# Crystals of 5 elements: Debye temperature and shear modulus

For 20 crystals of 5 elements, the Debye temperature and shear modulus were calculated with PET-OMAD-S+D3(BJ) using UPET, and the results are given below.

```
crystal         structure  elastic Debye temperature (K)  shear modulus (GPa)
Y2Sc4GaInN8            Pm                          651.0                116.3
Zn4SiGeSn2N8           P1                          520.9                 79.7
ScAl4GaIn2N8           Cm                          569.1                 74.6
Al3GaSbAs2P            Pm                          339.8                 34.7
AlGa7In4As6P6          P1                          308.2                 34.0
Al5Ga3In4As6P6         P1                          324.3                 33.5
AlGaIn2As2P2         Fmm2                          298.9                 31.5
Zn6AlGa2BN8            P1                          355.9                 30.1
Al2In4B2Sb3As5         C2                          268.9                 30.0
Al2In4B2Sb3As5         Pm                          264.0                 28.8
Sr2Ca2AsPBr2       I4/mmm                          292.1                 28.3
Al2In2SbAs2P           P1                          274.6                 28.3
Ga2In2SbAsP2           Cm                          259.9                 27.3
Na4SrCaV8O24         P422                          402.4                 27.3
Zn2Cu4SiGeSe8        Amm2                          267.6                 27.2
Al3GaIn2Sb2As4         C2                          257.8                 26.0
AlGaInSbAs2            C2                          251.8                 25.9
ZnCu2SnSe2S2           P1                          263.1                 25.1
GaAg2BTeSe3            P1                          218.5                 21.1
CaMgAlAgS4            I-4                          217.4                 10.0
```

- Among these crystals, the shear modulus is highest for Y2Sc4GaInN8 (116.3 GPa) and lowest for CaMgAlAgS4 (10.0 GPa).
- As a tendency, the shear modulus increases with the Debye temperature, so crystals with a higher Debye temperature mostly show a higher shear modulus.
- Na4SrCaV8O24 goes against this tendency: its Debye temperature is higher than that of AlGaIn2As2P2 (402.4 K against 298.9 K), yet its shear modulus is lower (27.3 GPa against 31.5 GPa).
- On average, the shear modulus is 75.2 GPa for the 4 crystals that contain nitrogen and 27.4 GPa for the rest.

Some of the crystals considered here exist only on paper, and the calculations do not show whether all of them can be made.